## Table of distance to the site's neighbours and density of states near the Fermi level for point defects in crystals that contain hafnium

For 14 point defects in crystals that contain hafnium, the distance to the site's neighbours and density of states near the Fermi level were computed with rev-vdW-DF2 using VASP 6.6.1, and the results are given in the table.

\begin{tabular}{lrrrr}
\hline
crystal & crystal structure & defect & mean distance to neighbours (Å) & DOS within 0.4 eV of the Fermi level (states/eV per atom) \\
\hline
HfNbTe4 & P-6m2 & 25\% As & 2.5863 & 0.62 \\
HfVTe4 & P2/m & Nb-doped, cell of 24 atoms & 2.8150 & 0.58 \\
HfMoTeSe3 & P3m1 & V-doped, cell of 24 atoms & 2.5337 & 0.55 \\
Hf2Mo2Te3Se5 & P3m1 & 6.67\% I & 2.7919 & 0.50 \\
HfPtSe4 & P-3m1 & 25\% Sb & 2.6551 & 0.46 \\
HfTiTe2Se2 & Pm & Cl-doped, cell of 24 atoms & 2.6329 & 0.45 \\
ZrHfTa2Se8 & P2/m & 6.25\% As & 2.6274 & 0.38 \\
HfPtTeSe3 & Pm & 8.33\% I & 2.8263 & 0.34 \\
ZrHfTi2Se8 & P3m1 & 12.5\% P & 2.4842 & 0.34 \\
ZrHfTe2Se2 & P-3m1 & In-doped, cell of 24 atoms & 2.9650 & 0.29 \\
Hf2TaSe6 & P-3m1 & Cl-doped, cell of 36 atoms & 2.7671 & 0.27 \\
ZrHf3Te4Se4 & P3m1 & As-doped, cell of 36 atoms & 2.6505 & 0.27 \\
HfTiSe2S2 & P2/m & Sb-doped, cell of 24 atoms & 2.7036 & 0.26 \\
Hf4TeSe7 & P3m1 & 4.76\% Cl & 2.6771 & 0.22 \\
\hline
\end{tabular}

No clear relation between the density of states near the Fermi level and the distance to the site's neighbours is apparent in this table. Values of the density of states near the Fermi level extend from 0.62 states/eV per atom in the case of HfNbTe4 with 25% As to 0.22 states/eV per atom in the case of Hf4TeSe7 with 4.76% Cl.